## The band gaps of crystals that contain lead

For 7 crystals that contain lead we have calculated the band gaps with LDA, using Quantum ESPRESSO, and the results are collected in the following table. Before these calculations were made, the crystal structures had been relaxed with a different method, rev-vdW-DF2. Only the mean atomic mass stands apart from the calculated values, because it is determined by the formula.

\begin{tabular}{lrr}
\hline
crystal & band gap (eV) & mean atomic mass (u) \\
\hline
HgPbS2 (Amm2) & 0.000 & 118.0 \\
GePb4C3 (R3m) & 0.000 & 117.2 \\
WPbSeS3 (P3m1) & 0.000 & 94.4 \\
HgPbSe2 (P3m1) & 0.297 & 141.4 \\
GePbS2 (Pmc2\_1) & 0.968 & 86.0 \\
PbI2 (Cmce) & 2.054 & 153.7 \\
MgPb3O4 (I4mm) & 2.106 & 88.7 \\
\hline
\end{tabular}

In this table, the band gap and the mean atomic mass show no clear relation to each other.